### Computed formation energy, bulk modulus, Young's modulus and density of selected crystals that contain tantalum

The table lists the formation energy, bulk modulus, Young's modulus and density of 12 crystals that contain tantalum, calculated with MACE-MPA-0 in MACE.

| crystal | structure | formation energy (eV/atom) | bulk modulus (GPa) | Young's modulus (GPa) | density (g/cm³) |
|---|---|---|---|---|---|
| TaNbC2 | Imma | -0.593 | 361 | 503.9 | 10.928 |
| Ta2VMoC4 | C2/m | -0.411 | 344 | 473.8 | 11.008 |
| TiTaNb2C3 | R3m | -0.623 | 236 | 123.7 | 8.662 |
| TaCo2Mo | Cmmm | -0.028 | 232 | 209.6 | 12.027 |
| TaSi7C8 | R3m | -0.185 | 206 | 300.4 | 4.458 |
| Ta3SiGe5 | C2 | -0.260 | 194 | 307.1 | 10.864 |
| TaNb2Ge6 | C222 | -0.322 | 183 | 281.1 | 9.100 |
| Na2TaNbO6 | P4/mmm | -2.677 | 183 | 252.8 | 5.414 |
| Ca2ZrTaO6 | P4/mmm | -3.069 | 165 | 167.1 | 5.451 |
| Ba2TaAlO6 | P4/mmm | -3.072 | 148 | 237.7 | 7.177 |
| YTaNbInO8 | P2 | -2.877 | 138 | 124.6 | 6.503 |
| Li3TaTe2Se2 | F-43m | -0.889 | 15 | 17.8 | 3.801 |

Crystals with a higher density mostly also have a higher bulk modulus. This does not hold for Ba2TaAlO6 and TaSi7C8: Ba2TaAlO6 has the higher density of the two, 7.177 g/cm³ compared with 4.458 g/cm³, while its bulk modulus of 148 GPa is lower than the 206 GPa of TaSi7C8. The same kind of exception occurs for TaCo2Mo and TaNbC2. Although TaCo2Mo has the higher density of the two (12.027 g/cm³ against 10.928 g/cm³), its bulk modulus is lower: 232 GPa against 361 GPa. With 12.027 g/cm³, TaCo2Mo has the highest density in the table, while Li3TaTe2Se2 has the lowest, 3.801 g/cm³. For the 4 crystals that contain oxygen, the mean density is 6.136 g/cm³. The rest have a mean of 8.856 g/cm³. TaNbC2 and Ta3SiGe5 have nearly the same density (10.928 g/cm³ and 10.864 g/cm³) but clearly different bulk moduli (361 GPa and 194 GPa).